We calculated the band gap, electron affinity and ionisation energy of 12 films that contain magnesium. The method was HSEsol, and the runs were done in VASP. The structures were relaxed beforehand. That was done with r2SCAN.

```
crystal          crystal structure    film  band gap (eV)  electron affinity (eV)  ionisation energy (eV)
MgSb2O6(100)              P4_2/mnm   9.4 Å          3.360                   6.128                     9.5
MgV2O6(010)                   C2/m   5.2 Å          4.118                   4.729                     8.8
MgZn4S5(11-20)                 R3m   5.8 Å          3.810                   3.033                     6.8
MgCdS2(11-20)                  R3m   6.1 Å          3.379                   3.387                     6.8
MgZn3CdSe5(100)               Imm2   4.1 Å          3.133                   3.264                     6.4
MgZnO2(11-20)                 R-3m   7.5 Å          2.249                   3.552                     5.8
MgCdSe2(11-20)                R-3m   7.9 Å          1.355                   4.301                     5.7
MgZn2CdO4(010)                Amm2   8.0 Å          0.646                   4.978                     5.6
MgSiAs2(110)                 I-42d   6.3 Å          0.968                   4.564                     5.5
MgTe(001)                rock salt   9.0 Å          1.138                   4.385                     5.5
MgZnSe2(10-10)                R-3m   4.4 Å          0.889                   4.129                     5.0
Mg2Ge(311)            antifluorite  17.3 Å          0.346                   3.673                     4.0
```

Sorting by band gap does not sort the electron affinity. The two look unrelated in this set of crystals. 4 of the crystals contain oxygen. Their average electron affinity comes to 4.847 eV. The other crystals average 3.842 eV. MgSb2O6(100) and MgCdS2(11-20) almost match in band gap: 3.360 eV against 3.379 eV. In electron affinity they differ clearly: 6.128 eV against 3.387 eV.